Below you'll find 9 crystals that contain molybdenum with their shear modulus and volume per atom. These are calculated values. The method was PET-OMat-S, run in UPET. Mean atomic mass needs no calculation here. The formula alone gives it.

| crystal | shear modulus (GPa) | mean atomic mass (u) | volume per atom (Å³) |
|---|---|---|---|
| CrWMo6N8 (Pm) | 192.2 | 57.7 | 9.9 |
| FeNi2Mo (P4/mmm) | 90.7 | 67.3 | 12.2 |
| WMoC (P2_12_12) | 147.0 | 97.3 | 12.6 |
| RbYMo2O6 (P4/mmm) | 53.9 | 46.2 | 13.2 |
| MnCoNi4Pt2Mo8 (I4/mmm) | 93.5 | 94.2 | 13.7 |
| TaNbMoSi6 (P222_1) | 134.0 | 59.8 | 14.3 |
| V3Al2Mo3 (Pmm2) | 64.0 | 61.8 | 14.7 |
| Nb2NiWMo4 (P4/nmm) | 75.1 | 101.5 | 15.9 |
| LuNbMo4 (F-43m) | 51.0 | 108.6 | 18.2 |

CrWMo6N8 has the highest shear modulus in the table, at 192.2 GPa. LuNbMo4 has the lowest, at 51.0 GPa. Crystals with a higher shear modulus mostly have a smaller volume per atom. It is a tendency, not a strict rule. Compare TaNbMoSi6 with FeNi2Mo. TaNbMoSi6 has the higher shear modulus of the two, 134.0 GPa against 90.7 GPa. Its volume per atom is still larger, 14.3 Å³ against 12.2 Å³. Nb2NiWMo4 and RbYMo2O6 also go against the tendency. With 75.1 GPa against 53.9 GPa, Nb2NiWMo4 has the higher shear modulus. Its volume per atom of 15.9 Å³ is still larger than the 13.2 Å³ of RbYMo2O6. For the 3 crystals that contain tungsten, I get a mean shear modulus of 138.1 GPa. The remaining ones give 81.2 GPa. Whether every crystal here can be made is a separate question. These calculations do not answer it, and some of the crystals exist only on paper.